Crystals that contain gallium: Poisson's ratio, entropy at 298 K and elastic constant C13

All entries are calculated values: the Poisson's ratio, entropy at 298 K and elastic constant C13 of 10 crystals that contain gallium, computed with PBEsol using VASP.

| crystal | structure | Poisson's ratio | entropy at 298 K (J/(K·mol of atoms)) | C13 (GPa) |
|---|---|---|---|---|
| Ga4AsP3 | R3m | 0.241 | 27.68 | 38 |
| GaBO3 | R-3c | 0.275 | 12.76 | 109 |
| Ga2SbAs | P3m1 | 0.258 | 36.42 | 26 |
| Al2GaN3 | I4/mmm | 0.193 | 13.40 | 173 |
| GaTlAsP | R3m | 0.274 | 35.81 | 32 |
| Y3GaN4 | P-4m2 | 0.386 | 21.75 | 115 |
| AlGa3Sb4 | P-4m2 | 0.256 | 37.33 | 38 |
| GaBN2 | P-4m2 | 0.223 | 9.98 | 176 |
| GaInAsP | R3m | 0.271 | 32.48 | 36 |
| Ga2PN | R3m | 0.282 | 22.75 | 60 |

No clear relation between elastic constant C13 and Poisson's ratio is apparent in this table.